**Maximum zone-centre phonon frequency without LO shift, formation energy and mean nearest-neighbour distance across a set of crystals of four elements**

What follows is a table of 8 crystals of four elements together with their maximum zone-centre phonon frequency without LO shift, formation energy and mean nearest-neighbour distance. The values are not measured but calculated, using MACE-MPA-0 as implemented in MACE.

| crystal | structure | max. phonon at Γ, no LO shift (cm⁻¹) | formation energy (eV/atom) | mean nearest-neighbour distance (Å) |
|---|---|---|---|---|
| MnSnPN | P3m1 | 453.86 | −0.002 | 2.0645 |
| LiAgBi2O6 | R3 | 476.36 | −1.031 | 2.1450 |
| Na2Li2SeO | R3m | 410.43 | −1.183 | 2.3333 |
| FeNiRuSi6 | Imm2 | 359.26 | −0.357 | 2.3471 |
| AlGa4BSb6 | Cm | 435.77 | −0.015 | 2.5560 |
| HfFeCoNi | P4mm | 205.17 | −0.174 | 2.5858 |
| TiNbSi2Ge2 | F222 | 347.02 | −0.472 | 2.6100 |
| Hf2TaNbSi4 | Pmmm | 372.94 | −0.351 | 2.6273 |

A tendency can be seen between the two properties, in that a larger mean nearest-neighbour distance usually comes with a lower maximum zone-centre phonon frequency without LO shift. Compare Hf2TaNbSi4 and HfFeCoNi. Although the mean nearest-neighbour distance of Hf2TaNbSi4 is larger (2.6273 Å against 2.5858 Å), its maximum zone-centre phonon frequency without LO shift (372.94 cm⁻¹) is higher than the 205.17 cm⁻¹ of HfFeCoNi.